### Computed change in volume per atom, distance to the site's neighbours and maximum atomic spin moment of sulfur-doped crystals

The table below lists the change in volume per atom, distance to the site's neighbours and maximum atomic spin moment of 13 sulfur-doped crystals, all calculated with PBE in VASP.

```json
[
  {"crystal": "Si2GeN4", "crystal structure": "P2_1/m", "defect": "S-doped, cell of 28 atoms", "change in volume (%)": 4.7, "mean distance to neighbours (Å)": 2.1787, "max. spin moment of an atom (μB)": 0.086},
  {"crystal": "CaCuF4", "crystal structure": "I4/mcm", "defect": "S-doped, cell of 24 atoms", "change in volume (%)": 4.2, "mean distance to neighbours (Å)": 2.1358, "max. spin moment of an atom (μB)": 0.703},
  {"crystal": "MgF2", "crystal structure": "P4_2/mnm", "defect": "S-doped, +1.5% biaxial strain in the (001) plane, cell of 24 atoms", "change in volume (%)": 3.2, "mean distance to neighbours (Å)": 2.3310, "max. spin moment of an atom (μB)": 0.526},
  {"crystal": "ScN", "crystal structure": "zinc blende", "defect": "S-doped, cell of 32 atoms", "change in volume (%)": 3.2, "mean distance to neighbours (Å)": 2.4649, "max. spin moment of an atom (μB)": 0.057},
  {"crystal": "CrF3", "crystal structure": "R-3c", "defect": "S-doped, cell of 32 atoms", "change in volume (%)": 3.0, "mean distance to neighbours (Å)": 2.1634, "max. spin moment of an atom (μB)": 2.827},
  {"crystal": "Si2N2O", "crystal structure": "Cmc2_1", "defect": "S-doped, cell of 30 atoms", "change in volume (%)": 2.7, "mean distance to neighbours (Å)": 2.2354, "max. spin moment of an atom (μB)": 0.243},
  {"crystal": "NaLiCl2O8", "crystal structure": "Amm2", "defect": "S-doped, cell of 24 atoms", "change in volume (%)": 2.3, "mean distance to neighbours (Å)": 1.4832, "max. spin moment of an atom (μB)": 0.180},
  {"crystal": "Na2HCl", "crystal structure": "C2/m", "defect": "S-doped, +0.5% biaxial strain in the (10-10) plane, cell of 36 atoms", "change in volume (%)": 0.7, "mean distance to neighbours (Å)": 2.8179, "max. spin moment of an atom (μB)": 0.462},
  {"crystal": "Li4Br3Cl", "crystal structure": "Pm-3m", "defect": "S-doped, cell of 32 atoms", "change in volume (%)": 0.3, "mean distance to neighbours (Å)": 2.6676, "max. spin moment of an atom (μB)": 0.454},
  {"crystal": "Cs2HfCl6", "crystal structure": "Fm-3m", "defect": "S-doped, cell of 36 atoms", "change in volume (%)": 0.2, "mean distance to neighbours (Å)": 2.4901, "max. spin moment of an atom (μB)": 0.476},
  {"crystal": "Na3ICl2", "crystal structure": "P-3m1", "defect": "S-doped, +2.4% biaxial strain in the (0001) plane, cell of 24 atoms", "change in volume (%)": -1.0, "mean distance to neighbours (Å)": 3.0022, "max. spin moment of an atom (μB)": 0.439},
  {"crystal": "CrAgSe2", "crystal structure": "R3m", "defect": "S-doped, cell of 28 atoms", "change in volume (%)": -1.2, "mean distance to neighbours (Å)": 2.5504, "max. spin moment of an atom (μB)": 2.990},
  {"crystal": "GdBrO", "crystal structure": "P4/nmm", "defect": "S-doped, cell of 24 atoms", "change in volume (%)": -1.7, "mean distance to neighbours (Å)": 3.7456, "max. spin moment of an atom (μB)": 6.775}
]
```

Sorting the table by distance to the site's neighbours shows the change in volume per atom mostly falling, so crystals with a larger distance to the site's neighbours usually have a smaller change in volume per atom. S-doped MgF2 and S-doped NaLiCl2O8 break the pattern: S-doped MgF2 has the larger distance to the site's neighbours of the two (2.3310 Å versus 1.4832 Å), and still its change in volume per atom (3.2 %) is larger than that of S-doped NaLiCl2O8 (2.3 %). A further exception is found in S-doped ScN and S-doped Si2N2O, where S-doped ScN has the larger distance to the site's neighbours of the two (2.4649 Å versus 2.2354 Å) while its change in volume per atom (3.2 %) is larger than that of S-doped Si2N2O (2.7 %). S-doped ScN and S-doped Cs2HfCl6 have nearly the same distance to the site's neighbours, 2.4649 Å and 2.4901 Å, yet their change in volume per atom differs clearly, at 3.2 % and 0.2 %. Taken as a group, the 3 crystals that contain nitrogen have a mean change in volume per atom of 3.5 %, the others one of 1.0 %. S-doped Si2GeN4 shows the largest change in volume per atom in this set, 4.7 %, and S-doped GdBrO the smallest, -1.7 %.